**Results: formation energies of crystals that contain nitrogen**

The values of formation energies shown here for 15 crystals that contain nitrogen come from r2SCAN calculations carried out in GPAW. No calculation is needed for the mean atomic mass, which is fixed by the chemical formula.

| crystal | formation energy (eV/atom) | mean atomic mass (u) |
|---|---|---|
| Ti2N (R-3m) | −1.36 | 36.6 |
| Zr4HfN5 (Immm) | −1.94 | 61.3 |
| TaAlCN (P3m1) | −0.64 | 58.5 |
| NbV2CN2 (Amm2) | −0.81 | 39.1 |
| HfTaN (Pm) | −1.19 | 124.5 |
| Ta3VW2N6 (Pmm2) | −0.96 | 87.1 |
| HfNbN2 (C2) | −1.54 | 74.9 |
| Hf4CN2 (Cmme) | −1.40 | 107.7 |
| In2SbN (Pmn2_1) | 0.09 | 91.4 |
| Ti2TaNbN4 (Cmmm) | −1.51 | 53.2 |
| HfNb7C2N6 (Pmm2) | −1.11 | 58.6 |
| TiTaNbN3 (Amm2) | −1.39 | 60.6 |
| TiMoN2 (P3m1) | −0.91 | 43.0 |
| Y3InN4 (C2/m) | −1.45 | 54.7 |
| MoN (P6_3/mmc) | −0.50 | 55.0 |

Of all the entries, In2SbN comes out with the highest formation energy (0.09 eV/atom) and Zr4HfN5 with the lowest formation energy (−1.94 eV/atom). There is no clear trend linking the mean atomic mass to the formation energy in this set. Y3InN4 and MoN have almost the same mean atomic mass (54.7 u and 55.0 u), but their formation energy differs clearly: −1.45 eV/atom against −0.50 eV/atom.

Whether all of these crystals can be made is not something these calculations show. Some of them have only ever been modelled.